## Calculated maximum shift of a host atom and density of states near the Fermi level for point defects in crystals that contain zinc

For 12 point defects in crystals that contain zinc, the maximum shift of a host atom and density of states near the Fermi level were computed at the PBE level in VASP and are listed here.

| crystal | crystal structure | defect | max. shift of a host atom (Å) | DOS within 0.4 eV of the Fermi level (states/eV per atom) |
|---|---|---|---|---|
| Zn2Pt | antifluorite | Pt vacancy, cell of 23 atoms | 0.01 | 0.336 |
| LaZn2 | cubic Laves | Zn vacancy, cell of 23 atoms | 0.09 | 0.709 |
| ZnSnAsP | R3m | O interstitial, cell of 29 atoms | 0.55 | 0.118 |
| ZnRuB4 | Pmm2 | H interstitial, cell of 25 atoms | 0.09 | 0.324 |
| LiZn2Ru | Heusler | Zn vacancy, cell of 31 atoms | 0.15 | 0.601 |
| ZnSnBi2 | R3m | Sn-on-Bi antisite (next to 1 Sn and 3 Zn), cell of 28 atoms | 0.09 | 0.254 |
| ZnIr2Si2 | P-3m1 | Ir vacancy, cell of 29 atoms | 0.66 | 0.349 |
| Ti2Zn | I4/mmm | Ti vacancy, cell of 26 atoms | 0.23 | 0.970 |
| Mg3ZnN | Pm-3m | C interstitial, cell of 41 atoms | 0.12 | 0.319 |
| MnZn3 | P4/mmm | Mn vacancy, cell of 31 atoms | 0.06 | 0.465 |
| Mg14ZnAl | Amm2 | Mg vacancy (site 3 of 7), cell of 31 atoms | 0.33 | 0.419 |
| ZnAg3 | Cmmm | Zn-on-Ag antisite (next to 10 Ag and 2 Zn), cell of 32 atoms | 0.04 | 0.267 |

The density of states near the Fermi level did not follow the maximum shift of a host atom in any clear way here. The Ir vacancy in ZnIr2Si2 came out with the largest maximum shift of a host atom, 0.66 Å, while the Pt vacancy in Zn2Pt had the smallest maximum shift of a host atom, 0.01 Å.